Below are ionisation energy, electron affinity and minimum direct gap of 8 films that contain oxygen. All values were calculated with AM05 in SIESTA. Structures were relaxed beforehand with PBEsol.

| crystal | crystal structure | film | ionisation energy (eV) | electron affinity (eV) | minimum direct gap (eV) |
|---|---|---|---|---|---|
| GeO2(110) | rutile | 15.7 Å | 7.64 | 6.34 | 1.3 |
| CdSnO3(11-20) | R-3 | 11.0 Å | 6.72 | 5.62 | 1.1 |
| Zn2GeSn2O8(100) | C2/m | 10.4 Å | 7.05 | 5.10 | 2.1 |
| InHO2(100) | Pmn2_1 | 9.9 Å | 6.40 | 4.75 | 1.7 |
| VTlO3(010) | Pbcm | 21.9 Å | 6.71 | 4.05 | 2.7 |
| Li2TaNbO6(11-20) | R-3 | 10.3 Å | 6.89 | 3.83 | 3.1 |
| ZrHfO4(100) | Cmmm | 6.8 Å | 7.14 | 3.19 | 3.9 |
| HfO2(100) | P4_2/nmc | 3.6 Å | 5.98 | 2.07 | 4.0 |

HfO2(100) has the largest minimum direct gap at 4.0 eV. CdSnO3(11-20) has the smallest minimum direct gap at 1.1 eV. A larger electron affinity generally goes with a smaller minimum direct gap here, though not in every case. GeO2(110) and CdSnO3(11-20) go against this: GeO2(110) has the larger electron affinity (6.34 eV against 5.62 eV) but the larger minimum direct gap (1.3 eV against 1.1 eV).